Films that contain nitrogen and their work function and density of states near the Fermi level

The table below lists the work function and density of states near the Fermi level of 8 films that contain nitrogen, calculated with rVV10 in VASP. All structures had first been relaxed with a separate method, PBEsol.

```
crystal          crystal structure                    film  work function (eV)  DOS within 0.2 eV of the Fermi level (states/eV per atom)
Ba4Ca6N5(11-20)                  –  9 Å, Ba at the surface                 2.5                                                      0.371
Sr4Ca6N5(11-20)                  –  9 Å, Sr at the surface                 2.6                                                      0.410
Ca2N(11-20)                      –  9 Å, Ca at the surface                 2.6                                                      0.364
Zr4CN3(010)                   C2/m                   8.1 Å                 3.2                                                      0.485
Ca6Mg4N5(11-20)                  –  9 Å, Mg at the surface                 3.5                                                      0.370
ZrN(10-10)               NiAs type                   8.2 Å                 3.8                                                      0.391
NbN(11-20)                 WC type                   4.4 Å                 4.1                                                      0.974
ZnPbPN(11-20)                 P3m1                   7.5 Å                 5.1                                                      0.172
```

Among these crystals, ZnPbPN(11-20) has the lowest density of states near the Fermi level (0.172 states/eV per atom) and NbN(11-20) the highest (0.974 states/eV per atom). Compare the work function and density of states near the Fermi level columns: no clear pattern links them.